## Density of states near the Fermi level, density and formation energy of crystals of space group P6_3mc

This table gives calculated values of density of states near the Fermi level, density and formation energy for 18 crystals of space group P6_3mc. The calculations were done with PBE in VASP 6.6.1. The mean atomic mass in the table is not a result of the calculations. It follows directly from the chemical formula.

| crystal | mean atomic mass (u) | DOS within 0.2 eV of the Fermi level (states/eV per atom) | density (g/cm³) | formation energy (eV/atom) |
|---|---|---|---|---|
| MgAuSn | 113 | 0.35 | 8.2 | −0.35 |
| AgGeN | 65 | 0.05 | 7.4 | 0.30 |
| NaGaBiI | 107 | 0.63 | 3.9 | −0.01 |
| Ge3C | 57 | 0.18 | 5.3 | 0.56 |
| TiTaC2 | 63 | 0.49 | 8.4 | −0.27 |
| LuCdGe | 120 | 0.36 | 9.2 | −0.34 |
| NbCrAlC | 46 | 0.56 | 5.9 | −0.34 |
| LuPdGe | 118 | 0.69 | 10.2 | −0.87 |
| AuGeN | 95 | 0.21 | 9.6 | 0.34 |
| ScCdGe | 77 | 0.41 | 6.3 | −0.32 |
| CaIn2BiP | 102 | 0.11 | 5.6 | −0.39 |
| LiYGe | 56 | 0.19 | 4.6 | −0.72 |
| RuBC | 41 | 0.58 | 7.9 | 0.25 |
| OsBC | 71 | 0.51 | 13.3 | 0.50 |
| IrBC | 72 | 0.43 | 8.7 | 0.32 |
| LuAuSn | 164 | 0.15 | 11.7 | −0.73 |
| VSiC2 | 26 | 0.56 | 3.8 | 0.07 |
| TaCuS2 | 77 | 0.04 | 7.8 | −0.77 |

Of the crystals in the table, LuPdGe has the highest density of states near the Fermi level, at 0.69 states/eV per atom, and TaCuS2 has the lowest, at 0.04 states/eV per atom. If you compare the mean atomic mass with the density of states near the Fermi level, you will not find any clear pattern here. Compare LuCdGe with LuPdGe. Their mean atomic mass is almost identical, at 120 u and 118 u, yet the density of states near the Fermi level is 0.36 states/eV per atom for LuCdGe and 0.69 states/eV per atom for LuPdGe.